This page lists the maximum zone-centre phonon frequency without LO shift, band gap and elastic constant C12 of 13 crystals that contain oxygen. I calculated all values with PBEsol in VASP 6.6.1.

| crystal | max. phonon at Γ, no LO shift (cm⁻¹) | band gap (eV) | C12 (GPa) |
|---|---|---|---|
| CsAu3O2 (P-3m1) | 534.6 | 1.67 | 15 |
| Mg5HgO6 (P4/mmm) | 647.1 | 0.00 | 87 |
| NaLaHf2O6 (P4/mmm) | 798.1 | 3.54 | 68 |
| AgNO3 (R-3c) | 1307.0 | 1.50 | 50 |
| NaNO3 (R-3c) | 1411.9 | 3.00 | 22 |
| Ba2HfPbO6 (I4/m) | 736.7 | 2.25 | 88 |
| LaClO (P4/nmm) | 461.0 | 3.96 | 52 |
| BaO (NiAs type) | 426.9 | 2.43 | 67 |
| LaLuSc2O6 (R3) | 655.9 | 4.33 | 141 |
| LuYO3 (R32) | 590.7 | 4.20 | 140 |
| Sr2Mg3As2O2 (I4/mmm) | 464.7 | 1.19 | 52 |
| GaAu2BiO4 (P-3m1) | 644.2 | 0.25 | 72 |
| BeMoO4 (I-4) | 1040.7 | 4.01 | 52 |

Knowing the band gap of a crystal here tells you little about its elastic constant C12. The highest elastic constant C12 in the table belongs to LaLuSc2O6 (141 GPa), the lowest to CsAu3O2 (15 GPa).